**Overview of density of states near the Fermi level, mean nearest-neighbour distance and band gap in crystals of space group Cm**

The table below lists the density of states near the Fermi level, mean nearest-neighbour distance and band gap of 11 crystals of space group Cm, all calculated with PBEsol in VASP.

```
crystal	DOS within 0.2 eV of the Fermi level (states/eV per atom)	mean nearest-neighbour distance (Å)	band gap (eV)
VMoH	0.4	1.78	0.00
TaMo3CN	0.6	2.10	0.00
GaBPN	0.1	1.79	0.00
Ti2TaN3	0.7	2.14	0.00
Al5Co4Au	0.8	2.41	0.00
TaNbMo3	0.5	2.73	0.00
Cd2Cu2SeS3	0.5	2.32	0.00
CoRu	1.3	2.50	0.00
SiGe4C5	0.1	1.84	0.00
TaVWP3	0.4	2.41	0.00
Al2B2AsN3	0.1	1.63	0.00
```

At the upper end of the mean nearest-neighbour distance range is TaNbMo3, with 2.73 Å. At the lower end is Al2B2AsN3, with 1.63 Å. There is a general trend in the table for the density of states near the Fermi level to be higher where the mean nearest-neighbour distance is larger. The trend does not hold for TaVWP3 and TaMo3CN. TaVWP3 has a larger mean nearest-neighbour distance than TaMo3CN (2.41 Å and 2.10 Å). Its density of states near the Fermi level of 0.4 states/eV per atom is still lower than the 0.6 states/eV per atom of TaMo3CN. As is usual for PBEsol, the calculated band gaps are likely somewhat smaller than measured ones.